In this section I turn to 9 crystals that contain silicon. Their formation energy, density of states near the Fermi level and density, as listed below, come from calculations with r2SCAN+SOC that I carried out in the unnamed plane-wave code.

```
crystal    structure  formation energy (eV/atom)  DOS within 0.2 eV of the Fermi level (states/eV per atom)  density (g/cm³)
HfMo2SiC4       P3m1                      0.0938                                                      0.203              7.2
TiMo2SiC4       P3m1                      0.0815                                                      0.225              5.3
W3Si4         I4/mmm                     -0.2496                                                      0.169             11.5
TaW2Si6         Fmmm                     -0.3135                                                      0.246              9.6
HfMoSi          Fmmm                     -0.5132                                                      0.656             10.4
ThSi2         P6/mmm                     -0.6272                                                      0.459              7.8
HfTaSi          Fmmm                     -0.7030                                                      0.545             12.6
Ca6SiBiN2      Fm-3m                     -0.9692                                                      0.509              3.7
Ti2SiN      P6_3/mmc                     -1.3167                                                      0.333              4.7
```

- No crystal in the table exceeds HfMo2SiC4 in formation energy (0.0938 eV/atom), and none falls below Ti2SiN (-1.3167 eV/atom).
- A higher formation energy goes, in most cases, with a lower density of states near the Fermi level.
- A counterexample: HfMoSi (formation energy -0.5132 eV/atom, density of states near the Fermi level 0.656 states/eV per atom) and Ti2SiN (formation energy -1.3167 eV/atom, density of states near the Fermi level 0.333 states/eV per atom). The formation energy of HfMoSi is higher, yet its density of states near the Fermi level is higher.
- The mean formation energy is -0.1126 eV/atom for the 3 crystals that contain molybdenum and -0.6965 eV/atom for all the others.